# Crystals that contain sulfur: minimum direct gaps

Below are minimum direct gaps for 12 crystals that contain sulfur, as obtained from calculations with PBE in CP2K. The geometries were taken from a previous relaxation with LDA. Unlike the other columns, the mean atomic mass does not come from the calculations but from the formula.

| crystal | minimum direct gap (eV) | mean atomic mass (u) |
|---|---|---|
| Al2CdS4 (I-4) | 3.11 | 42.1 |
| Sr2ZrSnS2O4 (I4/m) | 2.96 | 51.3 |
| Mg8SeS7 (P3m1) | 2.90 | 31.1 |
| Sc2CdS4 (I-4) | 2.74 | 47.2 |
| Ga2CdS4 (I-4) | 2.36 | 54.3 |
| Na2SnBiAsS6 (P3) | 1.49 | 58.3 |
| Mg2CdHg2S5 (I-4m2) | 1.00 | 72.2 |
| ZrSnPb2S2O4 (I4/m) | 0.98 | 75.2 |
| Tl2SnBiAsS6 (P3) | 0.93 | 91.2 |
| Zr3HfS8 (P-4m2) | 0.81 | 59.1 |
| Sc2SeS2 (I-4m2) | 0.41 | 46.6 |
| Cd5Te4S (R3m) | 0.36 | 110.5 |

Minimum direct gap and mean atomic mass tend to move in opposite directions here. Crystals with a larger minimum direct gap mostly show a lower mean atomic mass. Compared with Sc2SeS2, Na2SnBiAsS6 has a larger minimum direct gap (1.49 eV against 0.41 eV) but a higher mean atomic mass (58.3 u against 46.6 u), contrary to the tendency.